## Calculated shear modulus and Poisson's ratio of crystals of space group Imma

The shear modulus and Poisson's ratio of 14 crystals of space group Imma were calculated with MACE-MPA-0 in MACE and are tabulated below. The column for mean atomic mass reflects the formula alone, not the calculations.

```
crystal    shear modulus (GPa)  Poisson's ratio  mean atomic mass (u)
HfFeNi                    69.7           0.3139                 97.68
La2ZrHfO7                 84.5           0.2840                 59.96
HfNbC2                   195.2           0.2347                 73.85
La2HfTiO7                 85.4           0.2939                 56.02
Y2NbBiO7                  72.4           0.2910                 53.79
MnFeNi5Pt                100.1           0.2896                 74.92
MgTiPtO4                  27.4           0.3748                 47.32
TiVMn                     65.3           0.3394                 51.25
BaLiCuO2                  21.5           0.3458                 47.96
AlCoCu                    56.8           0.3347                 49.82
TaAlCu                   101.7           0.2727                 90.49
YCoCu                     33.4           0.3511                 70.46
MgGa2O4                   84.8           0.2833                 32.54
MgScGaO4                  71.4           0.3004                 29.00
```

The shear modulus broadly runs against the Poisson's ratio: crystals whose Poisson's ratio is higher mostly have a lower shear modulus. Although the Poisson's ratio of La2HfTiO7 is higher than that of La2ZrHfO7 (0.2939 against 0.2840), its shear modulus is higher (85.4 GPa against 84.5 GPa). For the 4 crystals that contain hafnium, the mean Poisson's ratio is 0.2816, against 0.3183 for the others. MgTiPtO4 has the highest Poisson's ratio in the table, at 0.3748, and HfNbC2 the lowest, at 0.2347.